### Calculated minimum direct gaps for crystals of two elements

The table below lists the minimum direct gaps of 9 crystals of two elements, calculated with B3LYP in PySCF 2.15.1. The crystal structures had been relaxed beforehand with r2SCAN+D3(BJ), a different method from the one used here. Unlike the other columns, the mean atomic mass is taken from the formula rather than from the calculations.

\begin{tabular}{lrrr}
\hline
crystal & structure & minimum direct gap (eV) & mean atomic mass (u) \\
\hline
Bi2Te3 & R-3m & 1.239 & 160.2 \\
Sb2Te3 & R-3m & 0.740 & 125.3 \\
HgS & P3\_221 & 2.720 & 116.3 \\
HfSe2 & CdI2 type & 2.747 & 112.1 \\
ZrSe2 & P4\_2/nmc & 1.639 & 83.1 \\
ZrSe2 & CdI2 type & 2.154 & 83.1 \\
HfS2 & CdI2 type & 3.241 & 80.9 \\
HfS2 & P2\_1/m & 2.846 & 80.9 \\
HCl & Cmc2\_1 & 9.829 & 18.2 \\
\hline
\end{tabular}

A larger minimum direct gap mostly goes together with a lower mean atomic mass in this table. An exception is found for HgS and ZrSe2 (P4_2/nmc): HgS has the larger minimum direct gap of the two (2.720 eV against 1.639 eV), yet its mean atomic mass is higher (116.3 u against 83.1 u).